The table lists the band gap, mean nearest-neighbour distance and effective hole mass of 13 crystals that contain tellurium, which I calculated with rev-vdW-DF2 in VASP 6.6.1.

```
crystal      structure  band gap (eV)  mean nearest-neighbour distance (Å)  hole mass (mₑ)
W4TeSe4S3           Cm          0.857                                 2.49            0.93
BiSbTeSe2         P2/m          0.327                                 2.91            0.15
W2TeSe3           C2/m          0.812                                 2.58            1.06
Al8Te2Se3S3         Cm          1.122                                 2.44            0.64
W4Te5Se3            Pm          0.770                                 2.63            1.18
AlGaIn2Te4        P3m1          0.360                                 2.72            0.16
W2TeS3            C2/m          0.656                                 2.47            0.86
Sc2BiSbTe6          Pm          0.482                                 2.94            0.45
GeSnTeS            R3m          0.358                                 2.81            0.15
Zn5Sn3TeSe7         Pm          1.238                                 2.51            0.77
KNaAlGaTe4        I222          0.757                                 2.87            0.54
P2Te2S            R-3m          0.430                                 2.66            0.23
KNaGa2Te4         I422          0.297                                 2.87            0.52
```

Of all entries, Zn5Sn3TeSe7 shows the largest band gap, at 1.238 eV, while the smallest band gap belongs to KNaGa2Te4, at 0.297 eV. In general, where the band gap is larger, the effective hole mass tends to be larger too. Compared with W4Te5Se3, Zn5Sn3TeSe7 has a larger band gap (1.238 eV against 0.770 eV) and still an effective hole mass that is smaller (0.77 mₑ against 1.18 mₑ). AlGaIn2Te4 and KNaGa2Te4 are a further exception: AlGaIn2Te4 has the larger band gap (0.360 eV against 0.297 eV), yet its effective hole mass is smaller than that of KNaGa2Te4 (0.16 mₑ against 0.52 mₑ). For W4Te5Se3 the band gap is 0.770 eV and the effective hole mass 1.18 mₑ. For KNaAlGaTe4 the band gap is similar at 0.757 eV, but the effective hole mass is clearly different at 0.54 mₑ.